Results for crystals of four elements: transverse speed of sound, density, shear modulus and Poisson's ratio

Runs with CHGNet 0.3.0 in the chgnet package give the transverse speed of sound, density, shear modulus and Poisson's ratio of 15 crystals of four elements shown below.

| crystal | transverse speed of sound (km/s) | density (g/cm³) | shear modulus (GPa) | Poisson's ratio |
|---|---|---|---|---|
| Ba4FeNiO8 (Pc) | 1.72 | 5.32 | 15.69 | 0.3442 |
| SrTiAl2O6 (P4/mmm) | 4.51 | 4.69 | 95.26 | 0.2991 |
| Ba2VNiO6 (P4/mmm) | 2.87 | 6.12 | 50.54 | 0.3142 |
| NaHf2FeO6 (Amm2) | 2.81 | 6.31 | 49.90 | 0.3332 |
| Ta3SbN4O4 (Cm) | 2.43 | 7.80 | 46.16 | 0.3790 |
| InNi2PO6 (R3) | 2.95 | 5.95 | 51.63 | 0.3673 |
| GaCuW2O8 (P2) | 2.33 | 7.71 | 41.95 | 0.3569 |
| CoCuRh4O8 (F-43m) | 2.03 | 6.86 | 28.38 | 0.3907 |
| MgCdCu4O6 (Cm) | 1.23 | 5.38 | 8.19 | 0.4653 |
| Na2FeCoF6 (C2/m) | 1.53 | 3.73 | 8.78 | 0.4002 |
| MgCdW2O8 (P2) | 2.13 | 7.05 | 31.88 | 0.3627 |
| K2NaAlF6 (Fm-3m) | 2.87 | 2.86 | 23.50 | 0.2661 |
| Li2TiMoO6 (R3) | 2.50 | 3.84 | 23.99 | 0.3415 |
| SrCoCO2 (P4/mmm) | 3.15 | 5.55 | 54.95 | 0.3334 |
| Sr2VGaO6 (Fm-3m) | 3.38 | 5.50 | 62.67 | 0.3040 |

Across the table, transverse speeds of sound and Poisson's ratios mostly move in opposite directions. Exceptions exist, among them Ta3SbN4O4 and Ba4FeNiO8. The transverse speed of sound of Ta3SbN4O4 is higher (2.43 km/s versus 1.72 km/s), while its Poisson's ratio is higher (0.3790 versus 0.3442). The highest Poisson's ratio belongs to MgCdCu4O6 (0.4653), the lowest to K2NaAlF6 (0.2661).